# Crystals that contain copper and their calculated volume per atom and density

This table gives the volume per atom and density of 12 crystals that contain copper, as obtained from MS2 calculations carried out in GPAW 26.7.0. The column with the mean atomic mass contains no calculated values. These follow from the formula of each crystal.

```
crystal,volume per atom (Å³),mean atomic mass (u),density (g/cm³)
AlCoCu (I4mm),11.54,49.82,7.17
InCuNF (P3m1),15.19,52.84,5.78
Cu2S (antifluorite),14.02,53.05,6.28
ScCu (CsCl type),16.90,54.25,5.33
CsCuCl3 (P6_3/mmc),26.89,60.56,3.74
NiCu (P4/mmm),10.75,61.12,9.44
ZnCu (R-3m),12.24,64.46,8.74
CuBr (Pa-3),20.12,71.72,5.92
CuRh (P4/mmm),12.68,83.23,10.90
CsCuBr3 (P6_3/mmc),30.96,87.23,4.68
VCu3Te4 (P-43m),24.43,94.00,6.39
CuAu (P4/mmm),14.27,130.26,15.15
```

Looking down the table, one sees that the density mostly runs opposite to the volume per atom: crystals with a larger volume per atom usually have a lower density. A comparison of CuAu with AlCoCu runs against this tendency: CuAu has a larger volume per atom (14.27 Å³ against 11.54 Å³), and yet its density, 15.15 g/cm³, is higher than the 7.17 g/cm³ of AlCoCu. The higher density of CuAu comes from its heavier atoms: the mean atomic mass is 130.26 u, while that of AlCoCu is 49.82 u. As density is mean atomic mass over volume per atom, this outweighs the larger volume per atom of CuAu. Cu2S and CuAu have nearly the same volume per atom (14.02 Å³ and 14.27 Å³), but their density differs clearly: 6.28 g/cm³ for Cu2S and 15.15 g/cm³ for CuAu. Among the crystals in the table, CsCuBr3 has the largest volume per atom (30.96 Å³) and NiCu has the smallest volume per atom (10.75 Å³).